## Crystals that contain gallium: effective hole mass, band gap and effective electron mass

Values of effective hole mass, band gap and effective electron mass for 11 crystals that contain gallium are given below. They were computed with VASP using PBEsol.

| crystal | structure | hole mass (mₑ) | band gap (eV) | electron mass (mₑ) |
|---|---|---|---|---|
| Al3GaInSb5 | Cm | 0.114 | 0.6 | 0.049 |
| Al3Ga2SbAs4 | I-4m2 | 0.154 | 0.8 | 0.076 |
| AlGa2In2N5 | R3m | 0.277 | 0.5 | 0.088 |
| Zn3Ga3SbAs2S3 | Cm | 0.141 | 0.5 | 0.099 |
| Al2Ga2GeSb2Te | C2 | 0.228 | 0.6 | 0.146 |
| Zn6AlGa2BN8 | P1 | 1.065 | 0.8 | 0.245 |
| ScZnGaO4 | Imma | 1.314 | 2.6 | 0.284 |
| GaB2Sb2As | Imm2 | 0.163 | 0.3 | 0.302 |
| Sc3Al3GaBN8 | Pm | 1.567 | 2.4 | 0.323 |
| ScAlGaInS6 | Cm | 0.584 | 1.4 | 0.617 |
| GaFeP2O6 | R3m | 2.310 | 0.4 | 2.025 |

In most cases, the larger the effective hole mass, the larger the effective electron mass. The tendency does not hold for AlGa2In2N5 compared with GaB2Sb2As. Although AlGa2In2N5 has the larger effective hole mass (0.277 mₑ, against 0.163 mₑ for GaB2Sb2As), its effective electron mass of 0.088 mₑ is smaller than the 0.302 mₑ of GaB2Sb2As. Effective electron mass ranges from 0.049 mₑ for Al3GaInSb5 to 2.025 mₑ for GaFeP2O6.